Crystals that contain aluminium: calculated transverse speed of sound, volume per atom, Young's modulus and density

For 9 crystals that contain aluminium, the transverse speed of sound, volume per atom, Young's modulus and density were calculated with MEAM using LAMMPS, and the results are given below.

| crystal | transverse speed of sound (km/s) | volume per atom (Å³) | Young's modulus (GPa) | density (g/cm³) |
|---|---|---|---|---|
| AlPt (P2_13) | 2.41 | 14.50 | 199.56 | 12.7 |
| Al6Co (Immm) | 3.38 | 15.07 | 105.30 | 3.5 |
| Al2CoNi (P2/m) | 3.80 | 11.86 | 220.13 | 6.0 |
| AlNi (P4/mmm) | 3.48 | 11.91 | 188.41 | 6.0 |
| AlCo (CsCl type) | 4.26 | 11.69 | 270.77 | 6.1 |
| AlN (rock salt) | 7.35 | 8.56 | 511.82 | 4.0 |
| AlNi (CsCl type) | 3.48 | 11.91 | 188.46 | 6.0 |
| Al2CoNi (P2_1) | 3.05 | 12.46 | 142.37 | 5.7 |
| Al4Co3Ni (Im-3m) | 3.23 | 11.73 | 168.45 | 6.1 |

Of all entries, AlN has the highest transverse speed of sound, 7.35 km/s, and AlPt the lowest, 2.41 km/s. In this table, the transverse speed of sound tends to fall as the volume per atom rises. The tendency does not hold for AlNi (P4/mmm) and Al4Co3Ni. With 11.91 Å³ against 11.73 Å³, AlNi (P4/mmm) leads in volume per atom, while its transverse speed of sound of 3.48 km/s is higher than the 3.23 km/s of Al4Co3Ni.